The table lists the transverse speed of sound, density and Young's modulus of 10 crystals of space group Immm. All values were calculated with PET-OMat-S in UPET.

| crystal | transverse speed of sound (km/s) | density (g/cm³) | Young's modulus (GPa) |
|---|---|---|---|
| Ca2CoO3 | 3.97 | 4.133 | 164.1 |
| HfTa2C3 | 3.72 | 13.756 | 466.7 |
| Hf3C2N | 3.71 | 12.953 | 431.8 |
| TiNbSi2 | 3.60 | 5.318 | 179.7 |
| Hf3V2N5 | 3.36 | 10.983 | 317.7 |
| Co2Ni3Si10 | 3.16 | 4.891 | 131.9 |
| Hf2InN3 | 2.81 | 11.636 | 234.6 |
| Sc2Se3 | 2.51 | 4.384 | 68.8 |
| Sr3As2 | 1.72 | 3.358 | 26.3 |
| CdPb2Se3 | 1.63 | 7.570 | 53.1 |

The Young's modulus ranges from 26.3 GPa for Sr3As2 to 466.7 GPa for HfTa2C3. In most cases, a higher Young's modulus goes with a higher density. Ca2CoO3 and CdPb2Se3 go against this trend. The Young's modulus of Ca2CoO3 is higher (164.1 GPa against 53.1 GPa). Yet its density is lower: 4.133 g/cm³ against 7.570 g/cm³.